This table collects the defect formation energy and maximum gap near the Fermi level of 11 point defects in crystals that contain sulfur. The values come from PBE calculations carried out in VASP.

```
crystal     crystal structure                                                     defect  defect formation energy (eV)  max. gap near the Fermi level (eV)
Hf3TeS5                     –          Hf vacancy (6-fold site), sheet, cell of 26 atoms                           6.0                               0.856
MgZn2CdS4                  Pm  S vacancy (next to 1 Cd, 2 Mg and 1 Zn), cell of 31 atoms                           3.3                               2.027
Mg4ZnS5                  C2/m        S vacancy (next to 5 Mg and 1 Zn), cell of 29 atoms                           3.0                               1.792
MgCdS2                   P3m1        S vacancy (next to 3 Cd and 1 Mg), cell of 35 atoms                           2.6                               1.887
Li4SiGeS6                  Cm                  S vacancy (site 3 of 4), cell of 35 atoms                           2.5                               1.895
MgCd3S4                  Amm2                 S vacancy (next to 4 Cd), cell of 31 atoms                           2.5                               1.433
SnS2                    I-42d                               Sn vacancy, cell of 29 atoms                           2.2                               1.437
HfTeS                       –                        Te vacancy, sheet, cell of 35 atoms                           2.2                               0.582
MgMnS2                     Cm                          Cu interstitial, cell of 33 atoms                           1.3                               0.793
Mg3Cd3SeS5               P3m1           Se-on-S antisite (site 2 of 5), cell of 36 atoms                           0.2                               1.558
Sr4Se3S                 Pm-3m                         S-on-Se antisite, cell of 32 atoms                          -0.2                               2.316
```

The highest defect formation energy in the table belongs to the Hf vacancy in Hf3TeS5 (6.0 eV), the lowest to the S-on-Se antisite in Sr4Se3S (-0.2 eV). Knowing the maximum gap near the Fermi level of a crystal in this table says little about its defect formation energy.

The defects are neutral. Their energies refer to atoms exchanged with the pure elements.